Take 9 films with (110) faces that contain fluorine. Their ionisation energy, minimum direct gap and electron affinity were worked out with HSE06@PBE in GPAW, and that is what the table shows. The starting point is a set of structures relaxed with r2SCAN, a different method from the one behind these results.

| crystal | crystal structure | film | ionisation energy (eV) | minimum direct gap (eV) | electron affinity (eV) |
|---|---|---|---|---|---|
| K2NaAlF6(110) | Fm-3m | 5.7 Å | 9.1 | 7.4 | 1.722 |
| RbNaF2(110) | P4/mmm | 13.2 Å | 7.3 | 6.5 | 0.805 |
| Rb2SiF6(110) | Fm-3m | 12.2 Å | 9.9 | 8.7 | 1.137 |
| K2SiF6(110) | Fm-3m | 11.4 Å | 10.1 | 9.0 | 1.117 |
| SrF2(110) | fluorite | 16.3 Å | 8.2 | 7.5 | 0.794 |
| LiF(110) | rock salt | 10.1 Å | 9.0 | 8.0 | 0.910 |
| Cs2SiF6(110) | Fm-3m | 6.3 Å | 9.5 | 8.4 | 1.068 |
| NaF(110) | rock salt | 11.3 Å | 8.0 | 7.0 | 1.068 |
| CsKF2(110) | P4/mmm | 11.4 Å | 6.9 | 6.2 | 0.643 |

Looking across the table, a larger electron affinity tends to come with a higher ionisation energy. An exception is K2NaAlF6(110): its electron affinity is larger than that of K2SiF6(110) (1.722 eV against 1.117 eV), yet its ionisation energy is lower (9.1 eV against 10.1 eV). Of all the crystals here, the electron affinity is largest for K2NaAlF6(110) (1.722 eV) and smallest for CsKF2(110) (0.643 eV).